Crystals that contain germanium: net spin moments per atom

The table below lists the net spin moments per atom of 6 crystals that contain germanium, as calculated with WC in FLEUR MaX-R8.1. All calculations start from geometries that had been relaxed with r2SCAN. The mean atomic mass is obtained from the formula, not from the computational results.

| crystal | net moment per atom (μB) | mean atomic mass (u) |
|---|---|---|
| CrGe2Se3 (Immm) | 0.67 | 72 |
| MgMn6Ge3Sn3 (P-6m2) | 1.06 | 71 |
| CrGe2Se2S (Immm) | 0.67 | 65 |
| Fe3Ge (P6_3/mmc) | 1.61 | 60 |
| Mn3Ge (Cu3Au type) | 1.75 | 59 |
| Mn2AlCo4Ge (P4/mmm) | 1.13 | 56 |

A higher mean atomic mass is usually accompanied by a smaller net spin moment per atom in this table. Not every crystal fits. MgMn6Ge3Sn3 has a higher mean atomic mass than CrGe2Se2S (71 u against 65 u), but a larger net spin moment per atom (1.06 μB against 0.67 μB).